Density of states near the Fermi level and work function, calculated for films that contain ruthenium

The table gives density of states near the Fermi level and work function for 13 films that contain ruthenium, calculated with r2SCAN+rVV10 in VASP. The crystal structures were relaxed beforehand with r2SCAN.

```
crystal	crystal structure	film	DOS within 0.2 eV of the Fermi level (states/eV per atom)	work function (eV)
RuO2(001)	rutile	6.2 Å	0.57	4.596
Ru2P(111)	antifluorite	6.3 Å	1.34	4.748
RuC2(100)	Pmmn	6.4 Å	0.60	4.790
TiRu(110)	CsCl type	10.8 Å	0.61	4.677
PtRu(11-20)	WC type	8.2 Å	1.36	5.065
RuWO4(100)	Cmmm	10.2 Å	0.60	5.792
NiRu(110)	P4/mmm	7.2 Å	1.60	5.039
Al4CuRu(100)	I422	11.9 Å	0.44	4.322
BaRu2As2(101)	I4/mmm	11.8 Å	0.57	4.247
NbAlRu2(110)	P4/mmm	8.7 Å	0.50	4.649
TiTaRu2(110)	P4/mmm	8.7 Å	0.61	4.702
IrRu(10-10)	P-3m1	4.7 Å	1.02	5.285
RuMoSi(110)	half-Heusler	10.2 Å	0.56	4.452
```

As a rule, though not in every case, the crystals with a higher density of states near the Fermi level also have a larger work function. An exception is Ru2P(111). Its density of states near the Fermi level, 1.34 states/eV per atom, is higher than that of RuWO4(100), 0.60 states/eV per atom, but its work function, 4.748 eV, is smaller than the 5.792 eV of RuWO4(100).